The table below lists the lattice parameter c and mean nearest-neighbour distance of 9 crystals of space group P4_2/mmc. I calculate all values with SCAN in VASP 6.6.1.

| crystal | c (Å) | mean nearest-neighbour distance (Å) |
|---|---|---|
| PtO | 5.289 | 2.04 |
| PdO | 5.346 | 2.03 |
| CrO | 5.359 | 1.99 |
| PtS | 6.047 | 2.30 |
| PdS | 6.124 | 2.32 |
| PtSe | 6.355 | 2.41 |
| PdSe | 6.414 | 2.44 |
| PtTe | 6.690 | 2.58 |
| SnS | 7.848 | 2.68 |

- CrO has the smallest mean nearest-neighbour distance, 1.99 Å, and SnS the largest, 2.68 Å.
- On the whole, the mean nearest-neighbour distance rises with the lattice parameter c: where the lattice parameter c is larger, the mean nearest-neighbour distance tends to be larger too.
- Compare CrO with PtO. The lattice parameter c is 5.359 Å for CrO and 5.289 Å for PtO. The mean nearest-neighbour distance is 1.99 Å and 2.04 Å. So CrO has the larger lattice parameter c and yet the smaller mean nearest-neighbour distance.
- With one element going down a group (PtO 2.04 Å, PtS 2.30 Å, PtSe 2.41 Å, PtTe 2.58 Å), the mean nearest-neighbour distance rises step by step.